## Surface energy and band gap across films with (111) faces that contain platinum

For 7 films with (111) faces that contain platinum, the surface energy and band gap below were calculated with r2SCAN in GPAW 26.7.0.

| crystal | crystal structure | film | surface energy (J/m²) | band gap (eV) |
|---|---|---|---|---|
| InPt3(111) | Cu3Au type | 4.6 Å | 1.46 | 0.0 |
| Na2PtH6(111) | Fm-3m | 12.5 Å | 0.21 | 4.2 |
| Rb2PtI6(111) | Fm-3m | 6.4 Å | 0.07 | 1.1 |
| HgPt3(111) | Cu3Au type | 6.9 Å | 1.16 | 0.0 |
| Cs2PtI6(111) | Fm-3m | 19.5 Å | 0.08 | 0.9 |
| Cu3Pt(111) | Cu3Au type | 10.6 Å | 1.59 | 0.0 |
| K2PtBr6(111) | Fm-3m | 11.5 Å | 0.08 | 1.6 |

Surface energy and band gap mostly move in opposite directions here. Na2PtH6(111) runs against this: its surface energy is higher than that of Rb2PtI6(111) (0.21 J/m² against 0.07 J/m²), but its band gap is larger (4.2 eV against 1.1 eV). The highest surface energy belongs to Cu3Pt(111), the lowest to Rb2PtI6(111).